The table covers 10 point defects in crystals that contain titanium. Each row gives defect formation energy and outward shift of the neighbours as calculated with SevenNet-0, using SevenNet 0.13.0.

```
crystal	crystal structure	defect	defect formation energy (eV)	mean outward shift of neighbours (Å)
TiPd3	Cu3Au type	Ti-on-Pd antisite, cell of 32 atoms	-0.871	0.01
ZrTi3Si4	Pm	Ti-on-Zr antisite, cell of 32 atoms	0.237	-0.06
TiPtGe	R3m	Pt-on-Ge antisite, −0.5% biaxial strain in the (111) plane, cell of 24 atoms	0.721	0.10
TiSi2O6	C222	Si-on-Ti antisite, cell of 36 atoms	1.063	-0.17
Hf3TiC3N	R3m	C vacancy (site 2 of 3), cell of 31 atoms	1.385	0.11
TiAl2	I4_1/amd	Ti vacancy, cell of 23 atoms	1.802	-0.03
Ti2Pb4Sb2O13	Imm2	O vacancy (site 5 of 7), cell of 41 atoms	3.035	0.02
TiSiC2	P3m1	Ti vacancy (site 2 of 4), cell of 47 atoms	7.227	0.15
SrCaTi2O6	I-42m	Ti vacancy, cell of 39 atoms	14.234	0.12
HfTiO4	P2_1	Hf vacancy, cell of 23 atoms	15.583	0.26
```

The Hf vacancy in HfTiO4 has the highest defect formation energy in the table, 15.583 eV, and the Ti-on-Pd antisite in TiPd3 the lowest, -0.871 eV. Crystals with a higher defect formation energy mostly have a larger outward shift of the neighbours as well, though not without exception. Compare the Si-on-Ti antisite in TiSi2O6 with the Ti-on-Pd antisite in TiPd3. The defect formation energy is 1.063 eV for the Si-on-Ti antisite in TiSi2O6 and -0.871 eV for the Ti-on-Pd antisite in TiPd3. The outward shift of the neighbours is -0.17 Å and 0.01 Å. So the Si-on-Ti antisite in TiSi2O6 has the higher defect formation energy and yet the smaller outward shift of the neighbours. Of the crystals in the table, 4 contain oxygen. Their mean defect formation energy is 8.479 eV, against 1.750 eV for the others.

I treat the defects as neutral and take their energies for atoms exchanged with the pure elements.